The table lists surface energy, band gap and ionisation energy for 15 films with (100) faces that contain sulfur, calculated with PBEsol in the unnamed code.

```
crystal          crystal structure    film  surface energy (J/m²)  band gap (eV)  ionisation energy (eV)
Mg2CdSeS2(100)              Cmc2_1  12.3 Å                    0.6          2.516                    6.22
Mg2ZnCd2S5(100)               Imm2   4.0 Å                    0.4          2.554                    6.15
MgZn4S5(100)                  Imm2   7.6 Å                    0.5          2.630                    6.14
InTlS2(100)                 I4/mcm   7.7 Å                    0.2          1.289                    5.98
Cd3SeS2(100)                  Imm2   8.4 Å                    0.4          1.560                    5.90
Ag3AsS4(100)                Pmn2_1   7.7 Å                    0.3          1.379                    5.79
Cd6TeS5(100)                    C2   6.3 Å                    0.4          1.499                    5.58
Zn5Te2S3(100)                   C2  13.4 Å                    0.7          1.197                    5.45
Lu4S5O(100)                     C2   4.9 Å                    0.7          2.086                    5.37
Ag2S3(100)                    Fdd2  15.0 Å                    0.5          0.835                    5.28
Cd2SeS(100)                 P4/nmm   4.0 Å                    0.4          0.802                    5.13
In2CuAgS4(100)                 I-4   8.4 Å                    0.8          0.793                    5.07
KAgSb2S4(100)                   C2  13.6 Å                    0.1          1.222                    4.73
Zn4TeSe2S(100)               I-42m   8.5 Å                    0.9          0.505                    4.66
KAuS(100)                     Cmcm  12.5 Å                    0.2          1.940                    4.51
```

In ionisation energy, the table spans from KAuS(100), at 4.51 eV, up to Mg2CdSeS2(100), at 6.22 eV. In most pairs of crystals, the one with the larger band gap also has the higher ionisation energy. The comparison of KAuS(100) with Zn5Te2S3(100) runs against the tendency: the band gap of KAuS(100) is larger (1.940 eV against 1.197 eV), whereas its ionisation energy is lower (4.51 eV against 5.45 eV). The mean ionisation energy is 6.17 eV for the 3 crystals that contain magnesium and 5.29 eV for all other entries.